# Band gap, ionisation energy and electron affinity in films with (001) faces that contain bromine, calculated values

The table lists the band gap, ionisation energy and electron affinity of 6 films with (001) faces that contain bromine, calculated with PBE in VASP 6.6.1.

| crystal | crystal structure | film | band gap (eV) | ionisation energy (eV) | electron affinity (eV) |
|---|---|---|---|---|---|
| MoSBr(001) | F-43m | 15.1 Å | 0.5 | 4.948 | 4.4 |
| CsAlBr4(001) | Pnma | 5.1 Å | 4.5 | 6.752 | 2.3 |
| NaBr(001) | rock salt | 9.1 Å | 4.2 | 6.404 | 2.2 |
| K3BrCl2(001) | Immm | 6.9 Å | 3.9 | 5.433 | 1.6 |
| RbBr(001) | – | 10 Å, Rb at the surface | 4.3 | 5.814 | 1.5 |
| Cs2RbBr3(001) | – | 10 Å, Cs at the surface | 4.2 | 5.362 | 1.2 |

- Where the ionisation energy is higher, the band gap is usually larger as well.
- NaBr(001) runs against this: its ionisation energy is higher than that of RbBr(001) (6.404 eV against 5.814 eV), yet its band gap is smaller (4.2 eV against 4.3 eV).
- Of the crystals listed, CsAlBr4(001) has the highest ionisation energy, at 6.752 eV, and MoSBr(001) the lowest, at 4.948 eV.